This memo covers 6 films with (10-10) faces. For each one the table gives surface energy, mean nearest-neighbour distance and density of states near the Fermi level, as calculated with r2SCAN+D3(BJ)-ATM in the unnamed plane-wave code.

```
crystal	crystal structure	film	surface energy (J/m²)	mean nearest-neighbour distance (Å)	DOS within 0.2 eV of the Fermi level (states/eV per atom)
NbS(10-10)	NiAs type	14.1 Å	1.162	2.4591	0.6
CuPd3Sn4(10-10)	P-3m1	10.7 Å	1.166	2.6685	0.4
Al3Pt2(10-10)	P-3m1	10.9 Å	2.279	2.4736	0.3
MoN(10-10)	P6_3/mmc	9.8 Å	2.433	2.1193	0.5
Ru2B3(10-10)	P6_3/mmc	7.5 Å	2.917	1.9935	0.4
Ir3W(10-10)	P6_3/mmc	9.5 Å	3.402	2.6596	0.6
```

There is no obvious pattern connecting density of states near the Fermi level with surface energy in the table.